Calculations with r2SCAN+rVV10 in the unnamed plane-wave code were carried out for 6 crystals with the rock-salt structure. The table gives the resulting Debye temperature, density and shear modulus.

| crystal | elastic Debye temperature (K) | density (g/cm³) | shear modulus (GPa) |
|---|---|---|---|
| SnTe | 231.34 | 6.45 | 31.87 |
| ScN | 923.41 | 4.33 | 172.65 |
| PbS | 233.12 | 7.58 | 33.14 |
| TiC | 960.55 | 4.93 | 196.34 |
| HfN | 514.58 | 13.89 | 171.51 |
| PbTe | 186.42 | 8.13 | 27.27 |

Sorting the table by the shear modulus gives precisely the same order as sorting it by the Debye temperature. TiC shows the highest shear modulus, 196.34 GPa, whereas PbTe shows the lowest, 27.27 GPa. ScN and HfN have nearly the same shear modulus (172.65 GPa and 171.51 GPa) but clearly different values of the Debye temperature (923.41 K and 514.58 K).